### Formation energy and band gap for a set of crystals that contain bromine

This entry covers 9 crystals that contain bromine. Their formation energy and band gap were calculated with PBE, using Quantum ESPRESSO.

```
crystal    structure  formation energy (eV/atom)  band gap (eV)
CuBiBr4         Cmmm                      -0.616           0.67
MgPb2Br6       P-3m1                      -1.080           2.68
Zn4PTe2Br       Pmm2                      -0.442           0.82
Cd2BiBr        P-6m2                      -0.167           0.00
SnBrCl        P4/nmm                      -0.900           2.43
NiHgAsBr        P3m1                      -0.157           0.00
YBe2BrN2       P-6m2                      -0.789           0.00
Pd2BrN          P4_2                       0.411           0.00
KBr        CsCl type                      -1.770           3.91
```

Crystals with a higher formation energy mostly have a smaller band gap. The tendency has exceptions. Zn4PTe2Br has a higher formation energy than YBe2BrN2, at -0.442 eV/atom against -0.789 eV/atom. Yet its band gap is larger, at 0.82 eV against 0.00 eV.

As a rule, PBE underestimates band gaps compared with measurement.